# Crystals of space group R3 and their transverse speed of sound, elastic constant C13 and longitudinal speed of sound

Calculations with SevenNet-l3i5, run in SevenNet 0.13.0, provide the transverse speed of sound, elastic constant C13 and longitudinal speed of sound of the 16 crystals of space group R3 listed below.

```
crystal,transverse speed of sound (km/s),C13 (GPa),longitudinal speed of sound (km/s)
MgZnGeSnO6,3.19,61.63,6.1
LuScAlBiO6,2.97,87.51,5.6
Lu2GaInO6,2.81,107.71,5.5
TiAlBi2O6,2.25,61.46,4.4
ZrTiMn2O6,3.22,95.19,6.7
AlBi3O6,1.32,61.59,3.6
ScAl3O6,5.35,112.30,9.6
ScFeBi2O6,2.45,56.32,4.7
Y3Al4GaO12,4.12,77.67,7.4
Sc3AlO6,4.66,107.78,8.7
ZrTiNi2O6,3.38,105.88,6.8
Sc2AlInO6,4.09,105.89,7.6
SnSb2O6,1.67,-0.18,3.3
Al2GaInS6,2.82,52.87,5.8
ScRuBi2O6,2.18,90.39,4.5
Nb3AlPtW3,2.27,168.69,4.7
```

The transverse speed of sound ranges from 1.32 km/s for AlBi3O6 to 5.35 km/s for ScAl3O6. A higher transverse speed of sound is usually accompanied by a higher longitudinal speed of sound in this table. Not every pair follows the trend. LuScAlBiO6, whose transverse speed of sound is higher than that of Al2GaInS6 (2.97 km/s versus 2.82 km/s), has a longitudinal speed of sound of 5.6 km/s, which is lower than the 5.8 km/s found for Al2GaInS6.